### The density of states near the Fermi level and surface energy of films with (010) faces that contain arsenic from calculation

For each of 12 films with (010) faces that contain arsenic, the table gives the density of states near the Fermi level and surface energy as calculated with PBEsol in GPAW 26.7.0.

```
crystal          crystal structure    film  DOS within 0.2 eV of the Fermi level (states/eV per atom)  surface energy (J/m²)
Ta2AsP(010)                   Imm2   5.1 Å                                                      0.940                  2.905
TaNbAsP(010)                  Imm2   8.5 Å                                                      0.714                  2.835
TaNb3AsP3(010)                  Cm   6.7 Å                                                      0.623                  2.810
Nb2AsP(010)                   Imm2   8.5 Å                                                      0.721                  2.798
VCrAs2(010)                 Pmc2_1  12.3 Å                                                      0.723                  2.456
Co2AsP(010)                 Pmn2_1  10.4 Å                                                      0.696                  1.910
AlBAsN(010)                     Cm   3.9 Å                                                      0.455                  1.650
MoAsP(010)                  Cmc2_1  11.5 Å                                                      0.344                  1.243
In2WMoAs2(010)                C2/m   8.3 Å                                                      0.632                  1.122
SrLaPd4As4(010)               C2/m   8.6 Å                                                      0.453                  1.042
SrCaNi4As4(010)               C2/m   8.2 Å                                                      0.574                  1.039
CuAsS(010)                    Pnma   7.5 Å                                                      0.305                  0.509
```

- Of the crystals in the table, Ta2AsP(010) has the highest density of states near the Fermi level, at 0.940 states/eV per atom, and CuAsS(010) has the lowest density of states near the Fermi level, at 0.305 states/eV per atom.
- Crystals with a higher surface energy mostly have a higher density of states near the Fermi level as well.
- The tendency does not hold for MoAsP(010) and SrCaNi4As4(010). With 1.243 J/m² against 1.039 J/m², MoAsP(010) has the higher surface energy, but its density of states near the Fermi level, 0.344 states/eV per atom, is lower than that of SrCaNi4As4(010), 0.574 states/eV per atom.